### Ionisation energy, electron affinity and minimum direct gap of films that contain indium

Calculated values of ionisation energy, electron affinity and minimum direct gap for 14 films that contain indium follow. Method: HSE06, program: VASP 6.6.1. Geometry relaxation was done separately, with r2SCAN.

| crystal | crystal structure | film | ionisation energy (eV) | electron affinity (eV) | minimum direct gap (eV) |
|---|---|---|---|---|---|
| YScInN3(010) | Imm2 | 4.7 Å | 4.3 | 1.988 | 2.54 |
| In2AsN(100) | Pmn2_1 | 3.9 Å | 5.7 | 3.321 | 2.44 |
| GaIn4As5(11-20) | R3m | 4.2 Å | 5.5 | 3.323 | 2.32 |
| Al3InN4(010) | Cm | 6.4 Å | 6.3 | 3.363 | 2.90 |
| In3SbAs2(100) | I-4m2 | 4.4 Å | 5.2 | 3.462 | 1.76 |
| InCd2CuS4(100) | I-42m | 5.6 Å | 5.6 | 3.512 | 2.47 |
| ScInN2(110) | P4/mmm | 6.8 Å | 4.1 | 3.579 | 1.34 |
| InSb(110) | zinc blende | 13.9 Å | 4.9 | 3.790 | 1.10 |
| Al2InSb3(100) | I-4m2 | 8.9 Å | 5.2 | 3.796 | 1.67 |
| Al2In2P3N(11-20) | P3m1 | 7.7 Å | 5.8 | 3.916 | 1.93 |
| InCuSe2(110) | I-42d | 8.2 Å | 5.7 | 4.102 | 1.59 |
| In3SbAsP(100) | Imm2 | 6.5 Å | 5.1 | 4.265 | 1.25 |
| GaIn3Sb2As2(010) | Cm | 6.6 Å | 5.1 | 4.305 | 1.11 |
| InN(110) | zinc blende | 14.1 Å | 5.8 | 4.841 | 0.91 |

InN(110) has the largest electron affinity in the table, 4.841 eV, and YScInN3(010) the smallest, 1.988 eV. A larger electron affinity tends to go with a smaller minimum direct gap in this set. Compare Al2In2P3N(11-20) with ScInN2(110): electron affinity 3.916 eV and 3.579 eV, minimum direct gap 1.93 eV and 1.34 eV. Here the larger electron affinity comes with the larger minimum direct gap.